I ran r2SCAN calculations in the unnamed plane-wave code for 8 films that contain carbon, and the table below gives the work function and density of states near the Fermi level that came out of them. For the structures, I took the ones previously relaxed with LDA.

```
crystal	crystal structure	film	work function (eV)	DOS within 0.2 eV of the Fermi level (states/eV per atom)
Si3Ge3Sn2C2(11-20)	R3m	5.6 Å	4.8	0.285
Hf4CN2(100)	I4/mmm	8.9 Å	2.9	0.365
Nb2CN(10-10)	R-3m	3.6 Å	3.4	0.412
ZrHfC(100)	Pmn2_1	8.3 Å	3.1	0.605
SiGe2C(11-20)	R3m	8.8 Å	4.6	0.263
TaNbC2(11-20)	P-6m2	7.5 Å	3.8	0.361
Ti5WC6(100)	C2/m	19.2 Å	4.0	0.235
Ti6C5N(010)	C2/m	9.0 Å	4.0	0.391
```

- The density of states near the Fermi level tends to move opposite to the work function, in the sense that crystals whose work function is larger mostly have a lower density of states near the Fermi level.
- Not every pair fits, though. Si3Ge3Sn2C2(11-20) has a work function of 4.8 eV and Ti5WC6(100) one of 4.0 eV, so Si3Ge3Sn2C2(11-20) is the one with the larger work function, and still its density of states near the Fermi level of 0.285 states/eV per atom is higher than the 0.235 states/eV per atom of Ti5WC6(100).
- The highest density of states near the Fermi level belongs to ZrHfC(100) and the lowest density of states near the Fermi level belongs to Ti5WC6(100), with values of 0.605 states/eV per atom and 0.235 states/eV per atom.